Table of estimated Vickers hardness, bulk modulus and volume per atom for crystals that contain gallium

The estimated Vickers hardness, bulk modulus and volume per atom in the following table are calculated values. They were obtained with MACE-MPA-0 in MACE 0.3.16 for 7 crystals that contain gallium.

| crystal | estimated Vickers hardness (GPa) | bulk modulus (GPa) | volume per atom (Å³) |
|---|---|---|---|
| GaIn3SbAs3 (Amm2) | 3 | 47 | 29.93 |
| Ga4Sb3As (P-43m) | 4 | 50 | 28.28 |
| AlGa2SbAs2 (P3m1) | 4 | 55 | 25.76 |
| Al3GaSbAs3 (Pmm2) | 5 | 67 | 24.91 |
| Ga3SbP2 (Imm2) | 6 | 68 | 23.47 |
| Al2GaAsP2 (Cm) | 6 | 88 | 21.58 |
| GaB2As2P (P3m1) | 8 | 99 | 15.88 |

Of all crystals in the table, GaIn3SbAs3 has the largest volume per atom (29.93 Å³), and GaB2As2P has the smallest volume per atom (15.88 Å³). If you sort the crystals by volume per atom, you get exactly the reverse of their order by bulk modulus, without exception. Among the crystals in the table, 3 contain phosphorus. Their mean volume per atom is 20.31 Å³, compared with 27.22 Å³ for all others. Whether all of these crystals can be made is not something these calculations can show. Some exist only as computed structures.